In the table, 11 crystals of the WC type are listed together with their Fermi velocity and density of states near the Fermi level, obtained from WC calculations performed in FLEUR MaX-R8.1. These calculations start from structures relaxed with a different method, PBEsol. Unlike the other columns, the mean atomic mass is obtained directly from the composition.

<table>
<tr><th>crystal</th><th>mean atomic mass (u)</th><th>mean Fermi velocity (×10⁵ m/s)</th><th>DOS within 0.2 eV of the Fermi level (states/eV per atom)</th></tr>
<tr><td>AuPt</td><td>196.0</td><td>7.25</td><td>0.505</td></tr>
<tr><td>CoPt</td><td>127.0</td><td>3.81</td><td>0.970</td></tr>
<tr><td>TaCo</td><td>119.9</td><td>2.79</td><td>1.437</td></tr>
<tr><td>WN</td><td>98.9</td><td>7.33</td><td>0.492</td></tr>
<tr><td>TiRh</td><td>75.4</td><td>2.67</td><td>1.447</td></tr>
<tr><td>SiSb</td><td>74.9</td><td>12.79</td><td>0.500</td></tr>
<tr><td>SnC</td><td>65.4</td><td>8.02</td><td>0.468</td></tr>
<tr><td>MnCo</td><td>56.9</td><td>3.21</td><td>1.283</td></tr>
<tr><td>MoN</td><td>55.0</td><td>6.44</td><td>0.529</td></tr>
<tr><td>MoB</td><td>53.4</td><td>4.23</td><td>0.909</td></tr>
<tr><td>SiC</td><td>20.0</td><td>10.68</td><td>0.291</td></tr>
</table>

The lowest density of states near the Fermi level was calculated for SiC, 0.291 states/eV per atom, whereas TiRh reaches the highest density of states near the Fermi level in the set, 1.447 states/eV per atom. When the crystals are compared in pairs, the one with the higher Fermi velocity usually has the lower density of states near the Fermi level. Compare SiSb and SnC: the Fermi velocity is higher for SiSb (12.79 ×10⁵ m/s against 8.02 ×10⁵ m/s), whereas the density of states near the Fermi level of SiSb is higher (0.500 states/eV per atom against 0.468 states/eV per atom). This does not follow the tendency. A mean density of states near the Fermi level of 1.230 states/eV per atom is obtained for the 3 crystals that contain cobalt, compared with 0.643 states/eV per atom for the others.